Calculations with HSE06@PBE in GPAW provided the ionisation energy and minimum direct gap of 9 single layers, which are listed in the table below. The crystal structures used in these calculations had previously been relaxed with r2SCAN.

```
crystal,ionisation energy (eV),minimum direct gap (eV)
Hf3TeSeS4,6.22,2.286
P,6.63,2.885
InI3,6.98,2.842
GaN,6.20,3.826
BN,6.63,6.171
NbS2Cl2,6.02,2.637
WSe2,5.26,2.004
ZrTe2I2,5.67,1.894
InTe,5.76,2.113
```

- The table shows a tendency for the minimum direct gap to be larger in crystals whose ionisation energy is higher.
- The trend does not hold for InI3 and GaN. Although the ionisation energy of InI3 is higher, at 6.98 eV compared with 6.20 eV, its minimum direct gap is smaller: 2.842 eV against 3.826 eV.
- The highest ionisation energy in the table belongs to InI3 (6.98 eV), the lowest to WSe2 (5.26 eV).